**Computed band gap, electron affinity and ionisation energy for a set of films that contain oxygen**

Here we compare 10 films that contain oxygen in terms of their band gap, electron affinity and ionisation energy. The values were computed with LDA, using GPAW. These calculations start from structures previously relaxed with PBEsol.

```
crystal         crystal structure                     film  band gap (eV)  electron affinity (eV)  ionisation energy (eV)
SiGeO4(110)                I4_1md                    8.6 Å           2.91                    5.81                   8.718
Al2O3(0001)                P3_121                   11.0 Å           3.46                    3.91                   7.369
WPbO4(001)                 I4_1/a                   11.9 Å           2.84                    4.53                   7.368
SrSb2O6(10-11)              P-31m                   10.5 Å           1.97                    5.21                   7.182
CdO(110)              zinc blende                   10.7 Å           0.40                    5.73                   6.131
MgO(10-10)                      –  14 Å, Mg at the surface           2.77                    3.02                   5.794
TiO2(001)                  rutile                    4.4 Å           1.26                    4.44                   5.695
MgBeO2(11-20)                P3m1                    7.5 Å           3.39                    2.25                   5.640
HfO2(001)                  rutile                    4.8 Å           2.45                    2.65                   5.103
AgBiO2(010)                  C2/m                    5.3 Å           1.27                    3.81                   5.075
```

In this set, no crystal exceeds SiGeO4(110) in electron affinity (5.81 eV), and none falls below MgBeO2(11-20) (2.25 eV). As a rule, crystals with a higher ionisation energy also tend to have a larger electron affinity, though the tendency is not strict.

The tendency breaks down for Al2O3(0001) and CdO(110): Al2O3(0001) has the higher ionisation energy of the two (7.369 eV against 6.131 eV), yet its electron affinity (3.91 eV) is smaller than that of CdO(110) (5.73 eV). With an ionisation energy of 5.695 eV for TiO2(001) and 5.640 eV for MgBeO2(11-20), the two crystals are close in this respect, but their electron affinity values of 4.44 eV and 2.25 eV are clearly apart.